We calculated the density of states near the Fermi level and Fermi velocity of 7 crystals of two elements. The method was WC, and the program was FLEUR. The atomic positions and cells had been relaxed with LDA before these runs. The mean atomic mass is not a calculated result. It follows from the formula.

<table>
<tr><th>crystal</th><th>mean atomic mass (u)</th><th>DOS within 0.2 eV of the Fermi level (states/eV per atom)</th><th>mean Fermi velocity (×10⁵ m/s)</th></tr>
<tr><td>HfN (rock salt)</td><td>96.2</td><td>0.29</td><td>11.19</td></tr>
<tr><td>CoRh (Cmmm)</td><td>80.9</td><td>1.58</td><td>3.22</td></tr>
<tr><td>ZnSe (rock salt)</td><td>72.2</td><td>0.28</td><td>5.29</td></tr>
<tr><td>AlAg (WC type)</td><td>67.4</td><td>0.23</td><td>9.84</td></tr>
<tr><td>MoP (WC type)</td><td>63.5</td><td>0.38</td><td>6.40</td></tr>
<tr><td>MnCo2 (CdI2 type)</td><td>57.6</td><td>1.48</td><td>2.96</td></tr>
<tr><td>CoSi2 (fluorite)</td><td>38.4</td><td>0.33</td><td>7.61</td></tr>
</table>

The Fermi velocity is highest for HfN (11.19 ×10⁵ m/s) and lowest for MnCo2 (2.96 ×10⁵ m/s). In most cases, a crystal with a higher Fermi velocity has a lower density of states near the Fermi level. This is a tendency, not a law.

ZnSe and CoSi2 are a counterexample. With 7.61 ×10⁵ m/s against 5.29 ×10⁵ m/s, CoSi2 has the higher Fermi velocity. But its density of states near the Fermi level is higher: 0.33 states/eV per atom, against 0.28 states/eV per atom for ZnSe. Of the crystals here, 3 contain cobalt. For them the mean Fermi velocity is 4.60 ×10⁵ m/s, against 8.18 ×10⁵ m/s for the others.